Phosphorus vacancies: density of states near the Fermi level and maximum shift of a host atom

This table gives 11 phosphorus vacancies and their density of states near the Fermi level and maximum shift of a host atom. All values come from PBEsol calculations run in VASP 6.6.1.

| crystal | crystal structure | defect | DOS within 0.4 eV of the Fermi level (states/eV per atom) | max. shift of a host atom (Å) |
|---|---|---|---|---|
| Rh2P | antifluorite | P vacancy, cell of 23 atoms | 0.560 | 0.12 |
| TaWMo2P4 | Amm2 | P vacancy (next to 3 Mo, 2 Ta and 1 W), cell of 23 atoms | 0.533 | 0.06 |
| TaWMo4P6 | Pmm2 | P vacancy (site 2 of 4), cell of 23 atoms | 0.500 | 0.08 |
| HfRuP | P-62m | P vacancy (next to 6 Hf and 3 Ru), cell of 26 atoms | 0.486 | 0.19 |
| ZrRuP | P-62m | P vacancy (next to 6 Ru and 3 Zr), cell of 26 atoms | 0.479 | 0.44 |
| WP | WC type | P vacancy, cell of 35 atoms | 0.461 | 0.06 |
| NiMoP2 | P-3m1 | P vacancy, +0.8% biaxial strain in the (0001) plane, cell of 35 atoms | 0.391 | 0.19 |
| MgCuPI | Pmm2 | P vacancy, cell of 31 atoms | 0.250 | 1.42 |
| Ga2SbP | P3m1 | P vacancy, cell of 35 atoms | 0.160 | 2.20 |
| AlB3Sb2P2 | Cmm2 | P vacancy, cell of 31 atoms | 0.151 | 2.21 |
| In2PN | R3m | P vacancy, cell of 27 atoms | 0.091 | 0.40 |

Crystals with a higher density of states near the Fermi level mostly have a smaller maximum shift of a host atom. The tendency does not hold for the P vacancy in Rh2P and the P vacancy in WP. The density of states near the Fermi level of the P vacancy in Rh2P is higher: 0.560 states/eV per atom against 0.461 states/eV per atom. But its maximum shift of a host atom is larger: 0.12 Å against 0.06 Å. The P vacancy in ZrRuP and the P vacancy in NiMoP2 likewise depart from the pattern. Although the P vacancy in ZrRuP has a higher density of states near the Fermi level (0.479 states/eV per atom versus 0.391 states/eV per atom), its maximum shift of a host atom is larger (0.44 Å versus 0.19 Å). The P vacancy in Rh2P has the highest density of states near the Fermi level in the table (0.560 states/eV per atom). The lowest belongs to the P vacancy in In2PN (0.091 states/eV per atom).